## The mean nearest-neighbour distance and density of crystals of three elements

The following data cover 13 crystals of three elements. Their mean nearest-neighbour distance and density were calculated with PET-OMat-S, using UPET. Unlike the other values, the mean atomic mass is fixed by the formula and was not calculated.

```
crystal              mean nearest-neighbour distance (Å)  density (g/cm³)  mean atomic mass (u)
LaInSb (I4_1md)                                    3.064             6.58                125.16
K3IO (Pm-3m)                                       2.912             2.78                 52.04
In4SbAs3 (Pc)                                      2.700             5.34                100.73
Nb3Al2Mo3 (R32)                                    2.616             7.80                 77.57
ZrTi3Si8 (C222)                                    2.561             4.29                 38.29
BaNiS2 (P4/nmm)                                    2.527             4.91                 65.04
Ti4Co5Ni (P4/mmm)                                  2.524             7.13                 54.48
HfCo6Ge6 (P6/mmm)                                  2.454             9.37                 74.45
Nb3Al3C5 (P6_3/mmc)                                2.091             5.55                 38.16
SrSb2O6 (P-31m)                                    2.084             5.23                 47.46
KNbF6 (P4_2/mcm)                                   2.033             2.83                 30.75
In2Ge2O7 (C2/m)                                    1.839             5.45                 44.26
Si3GeO8 (P3)                                       1.632             2.37                 23.74
```

Of the crystals listed, LaInSb has the largest mean nearest-neighbour distance (3.064 Å) and Si3GeO8 the smallest mean nearest-neighbour distance (1.632 Å). Where the mean atomic mass is higher, the mean nearest-neighbour distance is generally larger too. HfCo6Ge6 is an exception: its mean atomic mass is higher than that of K3IO (74.45 u against 52.04 u), yet its mean nearest-neighbour distance is smaller (2.454 Å against 2.912 Å). The comparison of Ti4Co5Ni with ZrTi3Si8 gives a further exception. The mean atomic mass is 54.48 u for Ti4Co5Ni and 38.29 u for ZrTi3Si8, so Ti4Co5Ni has the higher mean atomic mass, yet its mean nearest-neighbour distance of 2.524 Å is smaller than the value of 2.561 Å for ZrTi3Si8.